Density of states near the Fermi level, Fermi velocity and mean nearest-neighbour distance of crystals with the Heusler structure

For 19 crystals with the Heusler structure, we calculated the density of states near the Fermi level, Fermi velocity and mean nearest-neighbour distance with r2SCAN, using GPAW 26.7.0. The results are collected in the table below.

| crystal | DOS within 0.2 eV of the Fermi level (states/eV per atom) | mean Fermi velocity (×10⁵ m/s) | mean nearest-neighbour distance (Å) |
|---|---|---|---|
| LiGa2Ag | 0.3 | 12.194 | 2.75 |
| Li2AgSn | 0.3 | 10.942 | 2.81 |
| MgAg2Au | 0.3 | 12.971 | 2.84 |
| LiZn2Pt | 0.3 | 10.628 | 2.62 |
| AlFeCo2 | 0.3 | 5.830 | 2.46 |
| YCu2Pb | 0.3 | 9.081 | 2.91 |
| LiGa2Rh | 0.4 | 8.937 | 2.61 |
| LiAl2Rh | 0.4 | 8.508 | 2.60 |
| CuPd2Sn | 0.4 | 9.705 | 2.72 |
| LuInAu2 | 0.4 | 9.428 | 2.97 |
| LiPd2Pb | 0.4 | 8.399 | 2.79 |
| TiInCu2 | 0.4 | 4.818 | 2.69 |
| Ca2LiIn | 0.5 | 3.755 | 3.34 |
| Ca2LiGa | 0.5 | 3.561 | 3.24 |
| Li2TiAl | 0.5 | 3.569 | 2.68 |
| Ca2LiAl | 0.6 | 3.709 | 3.30 |
| TiAlRu2 | 0.9 | 3.423 | 2.63 |
| TiNi2Au | 0.9 | 3.433 | 2.59 |
| MnInCo2 | 1.0 | 2.865 | 2.60 |

- The values of the mean nearest-neighbour distance span a range between AlFeCo2, at 2.46 Å, and Ca2LiIn, at 3.34 Å.
- For these crystals, knowing the Fermi velocity says little about the mean nearest-neighbour distance.
- Along Ca2LiAl 3.30 Å, Ca2LiGa 3.24 Å, Ca2LiIn 3.34 Å, where a single element moves down its group, the mean nearest-neighbour distance neither rises nor falls consistently.